## The Poisson's ratio, lattice parameter a, shear modulus and bulk modulus of crystals of space group P4_2/mnm that contain oxygen

For 11 crystals of space group P4_2/mnm that contain oxygen, the Poisson's ratio, lattice parameter a, shear modulus and bulk modulus were calculated with r2SCAN using the unnamed code, and the results are gathered in the following table.

| crystal | Poisson's ratio | a (Å) | shear modulus (GPa) | bulk modulus (GPa) |
|---|---|---|---|---|
| SiO2 | 0.21 | 4.185 | 226.6 | 310.4 |
| GeO2 | 0.25 | 4.411 | 148.6 | 251.5 |
| Al2MoO6 | 0.26 | 4.487 | 136.0 | 233.8 |
| TiO2 | 0.28 | 4.597 | 119.8 | 235.0 |
| SnO2 | 0.30 | 4.759 | 98.2 | 207.3 |
| Ga2MoO6 | 0.30 | 4.580 | 103.8 | 220.2 |
| ZrO2 | 0.30 | 4.868 | 98.7 | 213.1 |
| In2MoO6 | 0.33 | 4.815 | 74.6 | 189.8 |
| MgO | 0.34 | 5.498 | 40.7 | 116.9 |
| ZnO | 0.38 | 5.513 | 34.4 | 137.8 |
| CdO | 0.44 | 6.089 | 12.1 | 90.8 |

Looking across the table, the shear modulus is mostly lower where the lattice parameter a is larger, even if this does not hold for every pair of crystals. TiO2 runs against this tendency: its lattice parameter a of 4.597 Å is larger than that of Ga2MoO6 (4.580 Å), yet its shear modulus, 119.8 GPa, is higher than the 103.8 GPa found for Ga2MoO6. Of all the crystals listed, CdO shows the largest lattice parameter a (6.089 Å), while the smallest lattice parameter a belongs to SiO2 (4.185 Å). The series SiO2 4.185 Å, GeO2 4.411 Å, SnO2 4.759 Å replaces one element by its heavier counterparts in the same group, and with each replacement the lattice parameter a increases.